**Comparing crystals of three elements by maximum atomic spin moment and band gap on the k-point mesh**

Below are 9 crystals of three elements with their maximum atomic spin moment and band gap on the k-point mesh, as calculated in VASP with r2SCAN. We relaxed the structures with PBE+U first and then ran the calculations on them. Zero stands for any gap under 0.1 eV. Keep in mind that the mean atomic mass is worked out from the formula alone.

```
crystal    structure  max. spin moment of an atom (μB)  gap on the k-point mesh (eV)  mean atomic mass (u)
Sr2Ni7F18        P-1                              1.75                          3.12                  34.4
LiMn2F7         C2/c                              3.79                          0.92                  25.0
V2Cu4O7       C222_1                              0.00                          0.81                  36.0
TaCoO4        I4_1md                              2.97                          0.80                  50.6
V3CdO7           R-3                              0.95                          0.64                  34.3
Na2CrF6          P-3                              1.97                          0.57                  23.6
FeAuF4        I4/mcm                              4.23                          0.56                  54.8
Mn2SnO4         Imma                              4.51                          0.00                  41.8
Mn7CdO12        Im-3                              3.89                          0.00                  34.4
```

If we split the table, the 5 crystals that contain oxygen average 0.45 eV in band gap on the k-point mesh, and the remaining ones 1.29 eV. On the whole, the maximum atomic spin moment and the band gap on the k-point mesh move in opposite directions: a larger maximum atomic spin moment tends to come with a smaller band gap on the k-point mesh. LiMn2F7 and V3CdO7 do not follow this. The maximum atomic spin moment of LiMn2F7 is larger (3.79 μB versus 0.95 μB), but its band gap on the k-point mesh of 0.92 eV is larger than the 0.64 eV of V3CdO7.